### Minimum optical phonon frequency and formation energy of crystals that contain titanium

This table covers 12 crystals that contain titanium. For each, the minimum optical phonon frequency and formation energy were computed with LDA. The unnamed code was used.

| crystal | min. optical phonon at Γ (cm⁻¹) | formation energy (eV/atom) |
|---|---|---|
| Ti2CuIr (P2_1/m) | 73.87 | -0.37 |
| BaTiAl2O6 (R32) | -332.24 | -3.07 |
| Sr2TiNbO6 (P4/mmm) | -93.50 | -3.40 |
| TiSi5N8 (I-4) | 128.20 | -1.34 |
| ZrTi2Pb3O9 (Cm) | 37.51 | -2.67 |
| Ti2SnPb3O9 (Cm) | -44.86 | -2.31 |
| La2TiMnO6 (Fm-3m) | -131.87 | -3.28 |
| TiSnS4 (I-4) | 74.48 | -0.75 |
| YTiO3 (R3c) | 162.80 | -3.56 |
| TiNi5 (F-43m) | 70.74 | -0.26 |
| BaSrTi2O6 (R3m) | 78.97 | -3.52 |
| SrTiSnPbO6 (Pmm2) | -70.09 | -2.59 |

For these crystals, the formation energy cannot be told from the minimum optical phonon frequency. No clear relation is found. If only the 8 crystals that contain oxygen are taken, the mean formation energy is -3.05 eV/atom. For the others, the mean is -0.68 eV/atom. At the top of the range in formation energy stands TiNi5, with -0.26 eV/atom. At the bottom stands YTiO3, with -3.56 eV/atom.

Negative values in the table stand for imaginary frequencies. Where such a value appears, the structure is not stable in the form given.